Substitution energy, change in volume per atom and distance to the site's neighbours for a set of point defects in crystals that contain nickel

The table lists the substitution energy, change in volume per atom and distance to the site's neighbours of 9 point defects in crystals that contain nickel, calculated with r2SCAN+rVV10 in the unnamed plane-wave code.

| crystal | crystal structure | defect | substitution energy (eV) | change in volume (%) | mean distance to neighbours (Å) |
|---|---|---|---|---|---|
| TiNiO3 | R-3 | Ga-doped, cell of 40 atoms | -0.74 | 0.0 | 2.0007 |
| Ni2Si3 | P6_3/mmc | Pt-doped, cell of 30 atoms | -0.23 | 2.0 | 2.4743 |
| NiCu | P4/mmm | Pd-doped, cell of 32 atoms | -0.17 | 1.5 | 2.5402 |
| ThNi2 | cubic Laves | Au-doped, cell of 24 atoms | 0.07 | 2.3 | 2.6361 |
| AlGa8Ni6 | R-3 | Zn-doped, cell of 30 atoms | 0.39 | -0.1 | 2.4277 |
| AlNi | R-3m | Cu-doped, +1.6% biaxial strain in the (0001) plane, cell of 32 atoms | 0.51 | 0.5 | 2.6472 |
| Al4Ni3Rh | P4/mmm | Cu-doped, cell of 32 atoms | 0.82 | 0.5 | 2.4920 |
| Ga5Ni | I4/mcm | Cu-doped, cell of 24 atoms | 1.02 | 1.3 | 2.5969 |
| CaAl2Ni3 | P6/mmm | Ba-doped, cell of 36 atoms | 1.27 | 1.9 | 3.2322 |

Crystals with a higher substitution energy tend to have a larger distance to the site's neighbours. For Cu-doped Al4Ni3Rh and Au-doped ThNi2 the trend does not hold: Cu-doped Al4Ni3Rh has the higher substitution energy (0.82 eV, 0.07 eV for Au-doped ThNi2), and its distance to the site's neighbours of 2.4920 Å is smaller than the 2.6361 Å of Au-doped ThNi2. The largest distance to the site's neighbours is found for Ba-doped CaAl2Ni3, the smallest distance to the site's neighbours for Ga-doped TiNiO3. All defects are neutral, and their energies refer to exchange of atoms with the pure elements.